### Density of states near the Fermi level and volume per atom across crystals that contain hafnium

Below are density of states near the Fermi level and volume per atom of 19 crystals that contain hafnium, calculated with AM05 using SIESTA.

\begin{tabular}{lrrr}
\hline
crystal & structure & DOS within 0.2 eV of the Fermi level (states/eV per atom) & volume per atom (Å³) \\
\hline
HfB2 & P6/mmm & 0.10 & 9.75 \\
HfTiVN3 & P3m1 & 0.47 & 9.78 \\
Hf3VWC5 & R3m & 0.33 & 11.08 \\
HfTaNbC3 & Imm2 & 0.29 & 11.36 \\
HfTaC2 & P4/mmm & 0.26 & 11.48 \\
ZrHf4N5 & R-3m & 0.30 & 11.50 \\
Hf2CN & P4/mmm & 0.21 & 11.80 \\
HfCo4Mo & F-43m & 1.59 & 12.20 \\
ZrHfC2 & I4\_1/amd & 0.14 & 12.48 \\
Sr2HfTaO6 & I4/m & 0.21 & 13.27 \\
HfPtSi2 & Pmn2\_1 & 0.29 & 15.19 \\
HfSi2 & Fddd & 0.30 & 15.63 \\
HfCoSi2Ge2 & R3m & 0.27 & 15.89 \\
HfRu2Sn & Heusler & 0.12 & 16.22 \\
ScHfRu2 & P4/mmm & 0.43 & 16.23 \\
HfSi & Cmmm & 0.41 & 16.94 \\
ZrHfSiGe & P4/mmm & 0.24 & 19.21 \\
Hf2Au & I4/mmm & 0.36 & 19.65 \\
Hf4Ta3 & Imm2 & 1.32 & 19.76 \\
\hline
\end{tabular}

The volume per atom says little about the density of states near the Fermi level here. Averaged over the 3 crystals that contain nitrogen, the volume per atom is 11.03 Å³, against 14.77 Å³ for the rest.

The volume per atom of Hf2Au and Hf4Ta3 is nearly the same, 19.65 Å³ vs 19.76 Å³, while the density of states near the Fermi level is 0.36 states/eV per atom vs 1.32 states/eV per atom. The volume per atom ranges from 9.75 Å³ for HfB2 to 19.76 Å³ for Hf4Ta3.